Calculated effective electron mass, volume per atom, effective hole mass and band gap of crystals of 5 elements

The table below lists the effective electron mass, volume per atom, effective hole mass and band gap of 10 crystals of 5 elements, and every value in it was calculated with PBE in VASP 6.6.1.

| crystal | electron mass (mₑ) | volume per atom (Å³) | hole mass (mₑ) | band gap (eV) |
|---|---|---|---|---|
| LiYZrHfO6 (I-4) | 1.235 | 12.99 | 1.21 | 3.94 |
| CsKLaAgCl6 (F-43m) | 0.635 | 33.51 | 0.93 | 3.46 |
| Mg3Cd3TeSe2S3 (P31m) | 0.160 | 27.50 | 0.47 | 1.37 |
| Cs4CaSn2PbBr12 (I4/mmm) | 0.218 | 41.03 | 0.18 | 1.36 |
| Cs2CdPbBr5Cl (P4/mmm) | 0.321 | 38.44 | 0.34 | 1.45 |
| YSc3ZrHfO10 (Cm) | 2.782 | 14.25 | 1.74 | 4.44 |
| Cs2CdFeGe6N6 (Fm-3m) | 0.606 | 30.89 | 0.94 | 1.53 |
| Al3In3Sb2As3P (P31m) | 0.040 | 28.01 | 0.10 | 0.33 |
| SrLiLaZr3O9 (P3m1) | 1.305 | 14.52 | 1.61 | 3.35 |
| Zn2Cd2HgSeS4 (Cm) | 0.093 | 24.43 | 0.23 | 0.74 |

Of all the crystals listed, YSc3ZrHfO10 has the largest effective hole mass (1.74 mₑ) and Al3In3Sb2As3P the smallest (0.10 mₑ). As a rule of thumb for this table, a larger effective hole mass mostly comes with a larger effective electron mass, even if not every pair of crystals follows it. An exception can be found in Mg3Cd3TeSe2S3 and Cs4CaSn2PbBr12. With 0.47 mₑ, Mg3Cd3TeSe2S3 has a larger effective hole mass than Cs4CaSn2PbBr12 with 0.18 mₑ, yet its effective electron mass (0.160 mₑ) is smaller than the effective electron mass of Cs4CaSn2PbBr12 (0.218 mₑ). Keep in mind that PBE tends to overestimate volumes a little, which makes the densities come out slightly too low.